Crystals that contain sulfur and their calculated minimum direct gaps

For 17 crystals that contain sulfur, the minimum direct gaps were calculated with PBE, using Quantum ESPRESSO, and the results are collected in the table. Before these calculations, the crystal structures had been relaxed with PBE+D3(BJ). No calculation enters the mean atomic mass, which follows from the composition given by each formula.

<table>
<tr><th>crystal</th><th>structure</th><th>mean atomic mass (u)</th><th>minimum direct gap (eV)</th></tr>
<tr><td>SnS2</td><td>Fd-3m</td><td>61</td><td>1.17</td></tr>
<tr><td>SnS2</td><td>I-42d</td><td>61</td><td>1.60</td></tr>
<tr><td>Mo2SeS3</td><td>Pmm2</td><td>61</td><td>1.18</td></tr>
<tr><td>MnReS4</td><td>P-1</td><td>62</td><td>0.70</td></tr>
<tr><td>Sn3SeS5</td><td>P3m1</td><td>66</td><td>1.19</td></tr>
<tr><td>ZrHfS4</td><td>P2/m</td><td>66</td><td>0.90</td></tr>
<tr><td>Hf2TiS6</td><td>C2/m</td><td>66</td><td>0.35</td></tr>
<tr><td>PtSnS4</td><td>P2/m</td><td>74</td><td>1.07</td></tr>
<tr><td>Mo4Te3S5</td><td>Cm</td><td>77</td><td>0.92</td></tr>
<tr><td>HfS2</td><td>CdI2 type</td><td>81</td><td>1.84</td></tr>
<tr><td>PtSnSeS3</td><td>P3m1</td><td>81</td><td>1.24</td></tr>
<tr><td>WS2</td><td>R3m</td><td>83</td><td>1.92</td></tr>
<tr><td>MoTeS</td><td>P6_3mc</td><td>85</td><td>1.30</td></tr>
<tr><td>ZrHfSe3S</td><td>P3m1</td><td>90</td><td>0.94</td></tr>
<tr><td>In4Se3S</td><td>P3m1</td><td>91</td><td>0.40</td></tr>
<tr><td>W4Se3S5</td><td>Pm</td><td>94</td><td>1.13</td></tr>
<tr><td>ZrHf4Se8S2</td><td>P-3m1</td><td>100</td><td>1.10</td></tr>
</table>

Of all crystals in the table, WS2 has the largest minimum direct gap, at 1.92 eV, and Hf2TiS6 the smallest, at 0.35 eV. The minimum direct gap and the mean atomic mass show no clear relation in this table.